The table holds 9 crystals that contain platinum. It lists their volumes per atom. GPAW was used to compute these with PBEsol+D3. Mean atomic mass is taken from the formula. It is not part of the computed results.

```
crystal             volume per atom (Å³)  mean atomic mass (u)
Ni3Pt (Cu3Au type)                 11.48                  92.8
FePt (P4/mmm)                      13.12                 125.5
AlPt (CsCl type)                   14.00                 111.0
PtMo (WC type)                     14.61                 145.5
PtMo3 (Cu3Au type)                 14.73                 120.7
Ti3Pt (Pm-3n)                      14.81                  84.7
Pt3Sn (Cu3Au type)                 15.59                 176.0
PtS (P4_2/mmc)                     17.92                 113.6
PtSe2 (CdI2 type)                  18.76                 117.7
```

PtSe2 has the largest volume per atom in the table, at 18.76 Å³. Ni3Pt has the smallest, at 11.48 Å³. There is no clear trend of the mean atomic mass with the volume per atom in this table.